The table below lists the mean nearest-neighbour distance, density and effective hole mass of 9 crystals that contain sulfur, all calculated with MS1 in VASP 6.6.1.

| crystal | structure | mean nearest-neighbour distance (Å) | density (g/cm³) | hole mass (mₑ) |
|---|---|---|---|---|
| SrAg2S2 | P-3m1 | 2.721 | 5.4 | 0.5 |
| La2TaNbS8 | C2 | 2.456 | 4.7 | 0.5 |
| Zr2HfGeS8 | C222 | 2.455 | 3.9 | 1.0 |
| AlGa3Te2S4 | Cm | 2.352 | 3.9 | 1.8 |
| Sr6Si2SO | C2/m | 2.738 | 3.5 | 0.3 |
| MgCdS2 | P3m1 | 2.484 | 3.4 | 0.6 |
| Al3GaTe2S4 | Cm | 2.346 | 3.4 | 1.8 |
| Al2TeS2 | I4_1md | 2.344 | 3.1 | 1.9 |
| SiS2 | I-42d | 2.138 | 2.2 | 1.3 |

In the effective hole mass column the two ends are Al2TeS2 and Sr6Si2SO: Al2TeS2 has the largest effective hole mass with 1.9 mₑ, and Sr6Si2SO the smallest effective hole mass with 0.3 mₑ. The effective hole mass and the mean nearest-neighbour distance broadly run against each other here. Where the effective hole mass is larger, the mean nearest-neighbour distance is mostly smaller. An example that breaks the trend is AlGa3Te2S4, which has a larger effective hole mass than SiS2 (1.8 mₑ and 1.3 mₑ) but a mean nearest-neighbour distance that is larger (2.352 Å and 2.138 Å).